Calculated effective hole mass and band gap for crystals that contain silicon

For 14 crystals that contain silicon, we calculated the effective hole mass and band gap with PBE in SIESTA 5.4.2, and the results are collected below. The geometries used here come from an earlier relaxation with PBEsol. Unlike the other columns, the mean atomic mass comes straight from the formula rather than from the calculations.

\begin{tabular}{lrrrr}
\hline
crystal & structure & hole mass (mₑ) & mean atomic mass (u) & band gap (eV) \\
\hline
Si9Ge & I-4 & 0.21 & 32.54 & 0.6 \\
Si3CO8 & C2/m & 1.44 & 18.69 & 3.0 \\
Si8SnC3 & Cm & 0.33 & 31.62 & 0.4 \\
SrSi2PbO6 & P4/mmm & 0.69 & 44.70 & 1.7 \\
Si3GeO8 & C2/m & 1.25 & 23.74 & 3.7 \\
ZrSiC2 & R3m & 0.74 & 35.83 & 1.0 \\
SiGe3O8 & C2/m & 1.28 & 31.16 & 2.0 \\
Mg4Si2GeSnN8 & P1 & 1.66 & 28.55 & 2.8 \\
Hg6Si2O7 & C2/m & 0.67 & 91.45 & 1.5 \\
HfSi2GeO8 & Imm2 & 1.54 & 36.27 & 2.7 \\
SiGe2Sn & I-42d & 0.07 & 73.01 & 0.5 \\
ZrSiO4 & R-3m & 0.92 & 30.55 & 1.5 \\
TiSiC2 & P-4m2 & 1.21 & 24.99 & 0.4 \\
NaSi & C2/c & 0.62 & 25.54 & 1.1 \\
\hline
\end{tabular}

There is a general tendency here: where the effective hole mass is larger, the band gap is usually larger as well. One exception is TiSiC2 against NaSi: TiSiC2 has the larger effective hole mass (1.21 mₑ against 0.62 mₑ), yet its band gap is smaller, at 0.4 eV compared with 1.1 eV. Another counter-example: although HfSi2GeO8 has a larger effective hole mass than Si3GeO8 (1.54 mₑ and 1.25 mₑ respectively), its band gap is smaller, at 2.7 eV compared with 3.7 eV. Mg4Si2GeSnN8 has the largest effective hole mass in the table, at 1.66 mₑ, while SiGe2Sn has the smallest effective hole mass, at 0.07 mₑ.